## Calculated gap between filled and empty levels and maximum atomic spin moment for point defects in crystals that contain hafnium

The table holds the gap between filled and empty levels and maximum atomic spin moment of 11 point defects in crystals that contain hafnium. All values are my own calculations with mBJ, run in VASP 6.6.1. Before these calculations I relaxed the structures with r2SCAN.

\begin{tabular}{lrrrr}
\hline
crystal & crystal structure & defect & gap between filled and empty levels (eV) & max. spin moment of an atom (μB) \\
\hline
ZrHfTi2O8 & Imm2 & 25\% Al & 0.060 & 0.3 \\
HfSiO4 & I4\_1/amd & 25\% Al & 0.138 & 0.2 \\
Ba2HfTiO6 & Fm-3m & Ga-doped, cell of 40 atoms & 0.000 & 0.1 \\
Mg4HfTiO8 & P222\_1 & Mg vacancy (site 2 of 3), cell of 27 atoms & 1.266 & 0.8 \\
HfTiO4 & P-42\_1m & Cl-doped, cell of 24 atoms & 0.161 & 0.7 \\
HfO2 & P2\_1/c & 25\% Cd & 0.792 & 0.7 \\
Hf2SiGeO8 & I-4 & In-doped, cell of 24 atoms & 0.000 & 0.2 \\
ZrHfO4 & Pban & In-doped, cell of 24 atoms & 0.000 & 0.1 \\
Hf2N2O & C2/m & 8.33\% C & 1.629 & 0.3 \\
ZrHf3O8 & Amm2 & Ta-doped, cell of 24 atoms & 0.965 & 0.8 \\
Zr3HfO8 & P-4m2 & 8.33\% Y & 0.000 & 0.1 \\
\hline
\end{tabular}

I see the gap between filled and empty levels and the maximum atomic spin moment rising together in most cases: a crystal with a larger gap between filled and empty levels usually has a larger maximum atomic spin moment. Compare Hf2N2O with 8.33% C with Cl-doped HfTiO4: the first has the larger gap between filled and empty levels (1.629 eV against 0.161 eV) and still the smaller maximum atomic spin moment (0.3 μB against 0.7 μB).